Table of Poisson's ratio, bulk modulus and Young's modulus for crystals of three elements

This table collects calculated Poisson's ratio, bulk modulus and Young's modulus for 18 crystals of three elements. The method throughout is PET-OMat-S, and the program is UPET. The mean atomic mass listed here follows from the formula alone and is not an output of the calculations.

<table>
<tr><th>crystal</th><th>structure</th><th>Poisson's ratio</th><th>mean atomic mass (u)</th><th>bulk modulus (GPa)</th><th>Young's modulus (GPa)</th></tr>
<tr><td>NbMoGe4</td><td>P4/mmm</td><td>0.196</td><td>80</td><td>138.8</td><td>253</td></tr>
<tr><td>InAlN2</td><td>R-3m</td><td>0.241</td><td>42</td><td>188.9</td><td>294</td></tr>
<tr><td>ZrCrN2</td><td>P4/mmm</td><td>0.242</td><td>43</td><td>201.6</td><td>312</td></tr>
<tr><td>Li3NbS4</td><td>P-43m</td><td>0.267</td><td>30</td><td>11.4</td><td>16</td></tr>
<tr><td>Li2CuPb</td><td>F-43m</td><td>0.271</td><td>71</td><td>44.8</td><td>62</td></tr>
<tr><td>Sr3Mg3N4</td><td>P2/m</td><td>0.278</td><td>39</td><td>66.4</td><td>88</td></tr>
<tr><td>NbAlCu2</td><td>P4/mmm</td><td>0.309</td><td>62</td><td>147.0</td><td>168</td></tr>
<tr><td>NbZnNi2</td><td>P4/mmm</td><td>0.314</td><td>69</td><td>166.3</td><td>186</td></tr>
<tr><td>Nb3CrC2</td><td>Cm</td><td>0.315</td><td>59</td><td>208.1</td><td>232</td></tr>
<tr><td>Ti2CuAg</td><td>P4mm</td><td>0.315</td><td>67</td><td>116.9</td><td>130</td></tr>
<tr><td>HfCrGa4</td><td>Pmmm</td><td>0.327</td><td>85</td><td>79.2</td><td>82</td></tr>
<tr><td>HfInN2</td><td>P4/mmm</td><td>0.351</td><td>80</td><td>185.7</td><td>166</td></tr>
<tr><td>Fe4Co3Pd</td><td>Cmmm</td><td>0.369</td><td>63</td><td>169.5</td><td>133</td></tr>
<tr><td>CdCuO2</td><td>P-4m2</td><td>0.371</td><td>52</td><td>106.7</td><td>82</td></tr>
<tr><td>NiPdB2</td><td>Pmn2_1</td><td>0.376</td><td>47</td><td>200.7</td><td>150</td></tr>
<tr><td>Ni3Ru2Si10</td><td>Immm</td><td>0.381</td><td>44</td><td>155.3</td><td>111</td></tr>
<tr><td>Ni4PtSi10</td><td>Immm</td><td>0.390</td><td>47</td><td>149.6</td><td>99</td></tr>
<tr><td>K2PtF4</td><td>Fmmm</td><td>0.407</td><td>50</td><td>38.8</td><td>22</td></tr>
</table>

Among these crystals the Young's modulus is highest for ZrCrN2 and lowest for Li3NbS4, with values of 312 GPa and 16 GPa. The Young's modulus and the bulk modulus tend to go together here. Where the Young's modulus is higher, the bulk modulus is mostly higher as well. NbMoGe4 and Fe4Co3Pd show an exception. The Young's modulus is higher for NbMoGe4 (253 GPa, against 133 GPa for Fe4Co3Pd), yet the bulk modulus of NbMoGe4 is lower: 138.8 GPa against 169.5 GPa. Comparing NbZnNi2 with NiPdB2 gives one more exception: NbZnNi2 has a higher Young's modulus, 186 GPa against 150 GPa, yet a lower bulk modulus, 166.3 GPa against 200.7 GPa. Averaged over the 4 crystals that contain nitrogen, the Young's modulus is 215 GPa, compared with 123 GPa for the rest.